### Table of maximum gap near the Fermi level and maximum atomic spin moment for point defects in crystals that contain selenium

The table lists 8 point defects in crystals that contain selenium with their maximum gap near the Fermi level and maximum atomic spin moment. All values were calculated with PBEsol in SIESTA 5.4.2.

| crystal | crystal structure | defect | max. gap near the Fermi level (eV) | max. spin moment of an atom (μB) |
|---|---|---|---|---|
| Mn2SeS | R-3m | Se-on-S antisite, cell of 28 atoms | 0.48 | 4.074 |
| NbSe2Br2 | – | Hf-doped, sheet, cell of 30 atoms | 0.54 | 0.649 |
| W2MoSe3S3 | – | Cl-doped, sheet, cell of 27 atoms | 1.42 | 0.346 |
| LiGaSeS | Pmn2_1 | Pb-doped, cell of 32 atoms | 0.86 | 0.339 |
| GaSe | – | Ga-on-Se antisite, sheet, cell of 36 atoms | 0.93 | 0.262 |
| K3SbSe4 | R3c | Cl-doped, cell of 32 atoms | 0.84 | 0.235 |
| La2SeO2 | P-3m1 | La vacancy, cell of 29 atoms | 2.20 | 0.197 |
| Sr3CaSe4 | Pm-3m | Ag-doped, cell of 32 atoms | 2.10 | 0.175 |

The maximum gap near the Fermi level reaches its maximum for the La vacancy in La2SeO2 and its minimum for the Se-on-S antisite in Mn2SeS. The two values are 2.20 eV and 0.48 eV. Crystals with a larger maximum gap near the Fermi level tend to have a smaller maximum atomic spin moment. The rule is not strict. Not every pair follows this. Cl-doped W2MoSe3S3 has a maximum gap near the Fermi level of 1.42 eV, and Cl-doped K3SbSe4 one of 0.84 eV. The maximum atomic spin moment of Cl-doped W2MoSe3S3 is larger, however, at 0.346 μB compared with 0.235 μB.